**Calculated maximum atomic spin moment and gap between filled and empty levels for point defects in crystals that contain hafnium**

Below are 11 point defects in crystals that contain hafnium with their maximum atomic spin moment and gap between filled and empty levels. All values were calculated in the unnamed code at the HSE06 level. These calculations use geometries relaxed earlier with PBEsol.

| crystal | crystal structure | defect | max. spin moment of an atom (μB) | gap between filled and empty levels (eV) |
|---|---|---|---|---|
| HfSiO4 | P2_1 | Fe-doped, cell of 24 atoms | 3.02 | 2.8 |
| HfTiCo2Sb2 | R3m | Co-on-Hf antisite, cell of 24 atoms | 2.23 | 0.7 |
| Hf2TiVO8 | Pm | Cl-doped, cell of 24 atoms | 1.31 | 2.2 |
| ZrHfO4 | P-42_1m | Zr vacancy, cell of 23 atoms | 1.07 | 0.4 |
| Y2Hf2O7 | C2/m | Hf vacancy, cell of 32 atoms | 0.80 | 0.4 |
| HfTi3O8 | C222 | V-doped, cell of 36 atoms | 0.79 | 2.8 |
| ZrHf3O8 | Pmm2 | Hf vacancy (site 2 of 2), cell of 23 atoms | 0.74 | 0.8 |
| HfTiPb2O6 | P4mm | Ti vacancy, cell of 39 atoms | 0.62 | 1.1 |
| ZrHfTi2O8 | C222 | Ti vacancy, cell of 35 atoms | 0.57 | 2.6 |
| HfGe2N4 | Cc | C-doped, cell of 28 atoms | 0.40 | 1.5 |
| Hf2SiGeO8 | I-4m2 | Ta-doped, cell of 48 atoms | 0.25 | 1.4 |

The largest maximum atomic spin moment in the table is that of Fe-doped HfSiO4 (3.02 μB), the smallest that of Ta-doped Hf2SiGeO8 (0.25 μB). Between the gap between filled and empty levels and the maximum atomic spin moment there is no clear connection in this set.